### Table of substitution energy, distance to the site's neighbours and change in volume per atom for arsenic-doped crystals

The table below lists substitution energy, distance to the site's neighbours and change in volume per atom for 10 arsenic-doped crystals. These are calculated values, obtained with PET-OMAD-S using UPET.

```
crystal     crystal structure                                                               defect  substitution energy (eV)  mean distance to neighbours (Å)  change in volume (%)
V6OsGe                   Pm-3                                           As-doped, cell of 32 atoms                     −0.42                           2.6314                 −0.13
InP               zinc blende                                           As-doped, cell of 32 atoms                      0.03                           2.6162                  0.64
AlGa3P4                 P-42m  As-doped, +2.4% biaxial strain in the (001) plane, cell of 32 atoms                      0.18                           2.4481                  0.50
Si5C                     C2/m                                           As-doped, cell of 24 atoms                      0.28                           2.3644                  0.52
NbAu3Te4                P-43m                                           As-doped, cell of 32 atoms                      0.37                           2.5139                 −0.99
SiGe5                      R3                                           As-doped, cell of 24 atoms                      0.39                           2.5081                  1.19
Pd4Si3Ge                   R3                                           As-doped, cell of 32 atoms                      0.46                           2.8255                  0.54
WMo3Si4Ge4               P4mm                                           As-doped, cell of 24 atoms                      0.80                           2.6772                  0.84
W2MoSi6                  Fmmm                                           As-doped, cell of 27 atoms                      1.06                           2.6411                  0.73
TiN                 rock salt                                           As-doped, cell of 32 atoms                      5.57                           2.3366                  5.04
```

Looking at the substitution energy, the range runs from −0.42 eV for As-doped V6OsGe up to 5.57 eV for As-doped TiN. Crystals with a higher substitution energy tend to have a larger change in volume per atom as well, though this is a tendency rather than a strict rule. As-doped NbAu3Te4 and As-doped InP are a case where the trend breaks. Although As-doped NbAu3Te4 has the higher substitution energy, at 0.37 eV versus 0.03 eV, its change in volume per atom is smaller, at −0.99 % versus 0.64 %.